## How films that contain nitrogen differ in band gap and ionisation energy

Here are 9 films that contain nitrogen, with their band gap and ionisation energy as calculated with LAK using VASP 6.6.1. The atoms sit where a prior relaxation with r2SCAN placed them.

```
crystal        crystal structure    film  band gap (eV)  ionisation energy (eV)
Hf2N2O(001)                 C2/c   4.8 Å           0.54                   2.777
YN(001)                rock salt  14.6 Å           0.76                   3.466
Sc4AlN5(010)                Immm   6.7 Å           1.09                   3.897
ScGaN2(11-20)               P3m1   8.4 Å           2.15                   4.527
AlN(110)               rock salt  21.5 Å           1.75                   4.724
ScAl5N6(010)                C2/m  13.2 Å           1.38                   4.848
Li2CN2(100)               I4/mmm   5.5 Å           3.58                   5.037
Al2PN(11-20)                 R3m   6.9 Å           2.01                   5.545
NaNO2(010)                  Imm2  10.8 Å           2.41                   6.679
```

Looking at band gap alone, Li2CN2(100) leads with 3.58 eV, and Hf2N2O(001) trails with 0.54 eV. By and large, the higher the ionisation energy, the larger the band gap. ScAl5N6(010) and ScGaN2(11-20) go against this tendency. ScAl5N6(010) has the higher ionisation energy (4.848 eV against 4.527 eV), yet its band gap is smaller than that of ScGaN2(11-20): 1.38 eV compared with 2.15 eV.